We calculated formation energy, Young's modulus and longitudinal speed of sound for 8 crystals that contain iron. All values come from PBE calculations carried out in the unnamed code.

| crystal | formation energy (eV/atom) | Young's modulus (GPa) | longitudinal speed of sound (km/s) |
|---|---|---|---|
| La2FeBiO6 (R-3) | -2.222 | 104 | 4.7 |
| FeTeS (Pmn2_1) | -0.268 | 206 | 5.8 |
| HfZnFe2O6 (R3) | -1.865 | 141 | 5.8 |
| MnFe6Co (P4/mmm) | 0.015 | 245 | 6.3 |
| Na2MnFeF6 (C2/m) | -2.360 | 51 | 4.7 |
| FeCoNi2 (P4/mmm) | -0.066 | 256 | 6.2 |
| YFeO3 (cubic perovskite) | -2.177 | 188 | 6.8 |
| FeNi3 (Cu3Au type) | -0.090 | 251 | 6.2 |

Among these crystals, MnFe6Co has the highest formation energy, 0.015 eV/atom, and Na2MnFeF6 has the lowest, -2.360 eV/atom. In most pairs of crystals, the one with the higher Young's modulus also has the higher formation energy.

The comparison of FeCoNi2 with MnFe6Co runs against the tendency: the Young's modulus of FeCoNi2 is higher (256 GPa against 245 GPa), whereas its formation energy is lower (-0.066 eV/atom against 0.015 eV/atom). Of the crystals in the table, 3 contain oxygen. Their mean formation energy is -2.088 eV/atom, against -0.554 eV/atom for the others.